### Calculated lattice parameter a, Poisson's ratio, shear modulus and elastic constant C12 for crystals with the rock-salt structure

Calculated with PBEsol in GPAW 26.7.0, the lattice parameter a, Poisson's ratio, shear modulus and elastic constant C12 of 10 crystals with the rock-salt structure are collected in the table below.

<table>
<tr><th>crystal</th><th>a (Å)</th><th>Poisson's ratio</th><th>shear modulus (GPa)</th><th>C12 (GPa)</th></tr>
<tr><td>YN</td><td>4.848</td><td>0.20</td><td>130.52</td><td>82</td></tr>
<tr><td>SnC</td><td>4.734</td><td>0.21</td><td>108.26</td><td>89</td></tr>
<tr><td>MgSe</td><td>5.448</td><td>0.22</td><td>44.50</td><td>34</td></tr>
<tr><td>KCl</td><td>6.230</td><td>0.28</td><td>10.24</td><td>6</td></tr>
<tr><td>HgSe</td><td>5.679</td><td>0.36</td><td>23.30</td><td>53</td></tr>
<tr><td>LuSe</td><td>5.553</td><td>0.36</td><td>30.21</td><td>21</td></tr>
<tr><td>MnO</td><td>4.363</td><td>0.37</td><td>34.79</td><td>109</td></tr>
<tr><td>PtSe</td><td>5.212</td><td>0.40</td><td>32.33</td><td>82</td></tr>
<tr><td>PdSe</td><td>5.203</td><td>0.41</td><td>24.69</td><td>69</td></tr>
<tr><td>HgO</td><td>4.845</td><td>0.46</td><td>12.24</td><td>133</td></tr>
</table>

In most pairs, the crystal with the larger lattice parameter a has the lower elastic constant C12. HgSe and MgSe run against this tendency: HgSe has the larger lattice parameter a (5.679 Å against 5.448 Å), yet its elastic constant C12 is higher, 53 GPa against 34 GPa. KCl has the largest lattice parameter a, 6.230 Å, while MnO has the smallest, 4.363 Å.